Maximum gap near the Fermi level and maximum atomic spin moment for a set of point defects in crystals that contain scandium

Calculated values of maximum gap near the Fermi level and maximum atomic spin moment are reported here for 15 point defects in crystals that contain scandium. All calculations used mBJ as implemented in VASP. All structures were first relaxed with r2SCAN and then used as input.

```
crystal,crystal structure,defect,max. gap near the Fermi level (eV),max. spin moment of an atom (μB)
ScInN2,R-3m,"In vacancy, cell of 27 atoms",2.1,0.382
ScAlO3,R3c,"Sn-doped, cell of 40 atoms",4.0,0.321
YSc2N3,C2/m,"Sc vacancy (site 1 of 2), cell of 23 atoms",0.3,0.515
LuScTa2O8,P2,"Zr-doped, cell of 24 atoms",4.6,0.399
ScPtSb,half-Heusler,"Sc-on-Sb antisite, cell of 24 atoms",0.7,0.270
Sc2InN3,I4/mmm,"In vacancy, cell of 29 atoms",0.7,0.405
ScAlInN3,P3m1,"Zn-doped, cell of 24 atoms",2.0,0.194
YScF6,Fm-3m,"Ti-doped, cell of 32 atoms",3.9,0.919
YScInN3,P3m1,"Sr-doped, cell of 24 atoms",1.7,0.151
Sc2AlIn3N6,Pm,"Pb-doped, cell of 24 atoms",0.9,0.188
ScAl2BiO6,R3,"Sn-doped, cell of 40 atoms",1.7,0.441
ScN,zinc blende,"Cd-doped, cell of 32 atoms",3.1,0.171
Y2ScInN4,Cm,25% Ba,1.0,0.438
MgScGaO4,R3m,"Ag-doped, cell of 28 atoms",2.7,0.492
Sc2TaNbO8,P2,"Nb interstitial, cell of 25 atoms",2.5,1.585
```

No clear relation between maximum atomic spin moment and maximum gap near the Fermi level is seen in this table. Of the crystals listed, 8 contain nitrogen. Their mean maximum atomic spin moment is 0.305 μB, against 0.632 μB for the others. The maximum atomic spin moment of Zr-doped LuScTa2O8 (0.399 μB) is close to that of the In vacancy in Sc2InN3 (0.405 μB), while their maximum gaps near the Fermi level are 4.6 eV and 0.7 eV.